The table lists 10 point defects in crystals that contain silicon together with their change in volume per atom, gap between filled and empty levels and distance to the site's neighbours, as calculated with r2SCAN in the unnamed code.

```
crystal,crystal structure,defect,change in volume (%),gap between filled and empty levels (eV),mean distance to neighbours (Å)
Si2N2O,Cmc2_1,12.5% Ru,3.58,1.39,1.9134
Mg2SiO4,P-3m1,"Bi-doped, cell of 42 atoms",3.80,0.76,2.0967
Si,diamond,1.85% P,-0.41,0.00,2.3555
SiGe,P1,"Al-doped, cell of 48 atoms",0.45,0.00,2.4349
Si2Ge2SnC,P3m1,"As-doped, −2% biaxial strain in the (0001) plane, cell of 24 atoms",0.40,0.00,2.3656
SiC,R3m,14.3% Sn,7.46,1.04,2.0823
MgZnSi2N4,P2_1,"S-doped, cell of 32 atoms",4.81,0.00,2.2207
W2MoSi6,C222,"V-doped, cell of 36 atoms",-0.50,0.00,2.5755
Si3Sn,R3m,"B-doped, cell of 32 atoms",-2.84,0.00,2.2225
ZrSiGe2O8,C2/m,"Bi-doped, cell of 48 atoms",1.16,0.37,2.1600
```

As a rough rule here, the larger the gap between filled and empty levels, the smaller the distance to the site's neighbours. Averaged over the 3 crystals that contain oxygen, the distance to the site's neighbours is 2.0567 Å. The other crystals average 2.3224 Å. The distance to the site's neighbours ranges from 1.9134 Å for Si2N2O with 12.5% Ru up to 2.5755 Å for V-doped W2MoSi6.